The table below lists the minimum direct gap and effective hole mass of 6 crystals of three elements, as calculated with PBEsol in CP2K. Relaxation of the crystal structures had been carried out beforehand with r2SCAN+D3(BJ). While the other quantities are calculated, the mean atomic mass is fixed by the chemical formula.

```
crystal          minimum direct gap (eV)  mean atomic mass (u)  hole mass (mₑ)
AlPSe4 (I222)                       1.39                 62.31            1.28
W4Te3Se5 (Cm)                       1.04                126.08            1.04
W4Se5S3 (Cm)                        1.34                102.20            0.80
W4Se5O3 (Cm)                        0.94                 98.18            0.74
HfPt2S6 (P-31m)                     1.15                 84.56            0.69
NbPS4 (Cm)                          0.72                 42.02            0.64
```

Crystals with a larger effective hole mass tend, on the whole, to have a larger minimum direct gap as well. One departure from this pattern concerns W4Te3Se5 and W4Se5S3. The effective hole mass of W4Te3Se5 is larger (1.04 mₑ against 0.80 mₑ), while its minimum direct gap is smaller (1.04 eV against 1.34 eV). The minimum direct gap ranges from 0.72 eV for NbPS4 to 1.39 eV for AlPSe4.